The table below lists the density, mean nearest-neighbour distance and formation energy of 12 crystals that contain lead, as calculated with LDA in CP2K 2026.2. The mean atomic mass is taken from the chemical formula and does not depend on the calculations. Whether every crystal listed here can actually be made is not something these calculations reveal, and some are known only as hypothetical structures.

| crystal | structure | mean atomic mass (u) | density (g/cm³) | mean nearest-neighbour distance (Å) | formation energy (eV/atom) |
|---|---|---|---|---|---|
| Si4Ge2PbC3 | P3m1 | 50 | 5.77 | 2.084 | 0.0917 |
| Pb2Sb2O5 | P-3m1 | 82 | 8.62 | 2.384 | -0.9687 |
| Si5Ge6Pb | Cm | 65 | 4.98 | 2.388 | 0.0868 |
| Si2Ge4SnPb | I-4 | 84 | 5.83 | 2.441 | 0.0912 |
| Si5Sn2Pb | Cmm2 | 73 | 4.99 | 2.454 | 0.1943 |
| HgPbS2 | P-4m2 | 118 | 6.81 | 2.599 | -0.2511 |
| HgPbTeS | P3m1 | 142 | 7.46 | 2.688 | -0.2498 |
| SiPbBi2 | R3m | 163 | 8.38 | 2.787 | 0.3677 |
| SnPb3S4 | P4/mmm | 109 | 7.49 | 2.878 | -0.5771 |
| Pb3Se2S | Immm | 135 | 8.58 | 2.944 | -0.5441 |
| Zn2HgPb | F-43m | 135 | 10.92 | 2.985 | 0.2633 |
| GePb3 | C2/m | 174 | 11.01 | 3.064 | 0.1280 |

Sorting the table by formation energy does not bring the mean atomic mass into any recognisable order. Looking at the formation energy column, SiPbBi2 stands at the top with 0.3677 eV/atom, whereas Pb2Sb2O5, at -0.9687 eV/atom, has the lowest formation energy of the table.